Using UPET 0.3.1 with PET-OMat-S, we obtained the formation energy and estimated Vickers hardness of 11 crystals that contain antimony, listed in the table below.

| crystal | structure | formation energy (eV/atom) | estimated Vickers hardness (GPa) |
|---|---|---|---|
| AlGa10InSb8As4 | P1 | -0.1813 | 4.4 |
| Ga4SbAs3 | P-43m | -0.2614 | 5.3 |
| Ga3InSb2As2 | Amm2 | -0.1807 | 4.2 |
| Ga3InSb4 | P-43m | -0.1217 | 3.7 |
| Al3SbAs2 | P3m1 | -0.3363 | 5.1 |
| In2SbP | P-4m2 | -0.1261 | 3.6 |
| AlGa2Sb2P | I-4m2 | -0.1779 | 4.9 |
| Ga2In2SbAs3 | Pm | -0.2199 | 4.2 |
| Ga3In2Sb3As2 | Cm | -0.1570 | 3.9 |
| AlGaInSb3 | Imm2 | -0.1210 | 3.5 |
| Al6GaSb2As5 | R3m | -0.3371 | 5.3 |

The table shows a tendency for the estimated Vickers hardness to drop as the formation energy rises. An exception appears between AlGa2Sb2P (formation energy -0.1779 eV/atom, estimated Vickers hardness 4.9 GPa) and Ga2In2SbAs3 (formation energy -0.2199 eV/atom, estimated Vickers hardness 4.2 GPa). The formation energy is higher for AlGa2Sb2P, but its estimated Vickers hardness is higher.

Of all entries, AlGaInSb3 has the highest formation energy, -0.1210 eV/atom, and Al6GaSb2As5 the lowest, -0.3371 eV/atom. Among the 7 crystals that contain indium, the formation energy averages -0.1582 eV/atom. Outside this group the average is -0.2782 eV/atom.